Band gap and electron affinity in a set of films that contain sulfur

The table below gives the band gap and electron affinity of 10 films that contain sulfur, calculated with RPBE in GPAW. Prior to these calculations, all structures had been relaxed using PBE.

```
crystal,crystal structure,film,band gap (eV),electron affinity (eV)
BeS(110),zinc blende,5.2 Å,3.9,2.3
ZnS(110),zinc blende,5.8 Å,2.6,3.4
Zn2SeS(11-20),P3m1,5.9 Å,2.5,3.4
Zn2CdS3(100),I-4m2,5.9 Å,2.1,3.7
Cs3Na6B3S2O7(100),–,"9 Å, S at the surface",1.7,1.5
Pb2SeS(11-20),R-3m,8.6 Å,1.4,3.3
Ge3TeSeS(010),Cm,6.0 Å,0.9,4.1
PtS(101),P4_2/mmc,18.3 Å,0.4,5.0
InCuSeS(11-20),R3m,8.0 Å,0.4,4.1
Ti2SO3(100),–,"9 Å, S at the surface",0.2,6.0
```

There is a general tendency for the electron affinity to be smaller where the band gap is larger, although the pattern is not strict. An exception is ZnS(110) compared with Cs3Na6B3S2O7(100): although the band gap of ZnS(110) is larger (2.6 eV against 1.7 eV), its electron affinity is larger (3.4 eV against 1.5 eV). Zn2CdS3(100) and Pb2SeS(11-20) also run against the tendency, in that the larger band gap belongs to Zn2CdS3(100) (2.1 eV, against 1.4 eV for Pb2SeS(11-20)), while the electron affinity of Zn2CdS3(100), 3.7 eV, is larger than the 3.3 eV found for Pb2SeS(11-20). Of the crystals listed, Ti2SO3(100) has the largest electron affinity, at 6.0 eV, and Cs3Na6B3S2O7(100) the smallest electron affinity, at 1.5 eV.